# Crystals of three elements and their calculated volume per atom and band gap

The table lists the volume per atom and band gap of 14 crystals of three elements, calculated with r2SCAN+D3(BJ) in VASP 6.6.1.

\begin{tabular}{lrr}
\hline
crystal & volume per atom (Å³) & band gap (eV) \\
\hline
Hg4Se3S (Cm) & 26.8 & 1.3 \\
InBi3Se6 (R3m) & 28.1 & 0.8 \\
Hf3SeS5 (R3) & 22.7 & 1.3 \\
Mg4I5Br3 (Cm) & 31.7 & 4.3 \\
W3Se5S (Cm) & 20.2 & 1.1 \\
WMoSe4 (Pmmn) & 20.5 & 1.0 \\
CuBi2O4 (I4/mmm) & 13.6 & 0.0 \\
AgGaS2 (R3m) & 18.7 & 1.0 \\
BPO4 (I-4) & 10.3 & 8.4 \\
MgHfO3 (P4mm) & 13.4 & 2.6 \\
MgSnO2 (Pmm2) & 16.5 & 1.6 \\
HfSnS4 (P2/m) & 22.8 & 0.3 \\
TaW3S8 (Pmm2) & 18.3 & 0.0 \\
GaIn7Se8 (Cm) & 28.9 & 0.8 \\
\hline
\end{tabular}

The mean band gap is 3.2 eV among the 4 crystals that contain oxygen and 1.2 eV among the remainder. The table reveals no consistent connection between volume per atom and band gap.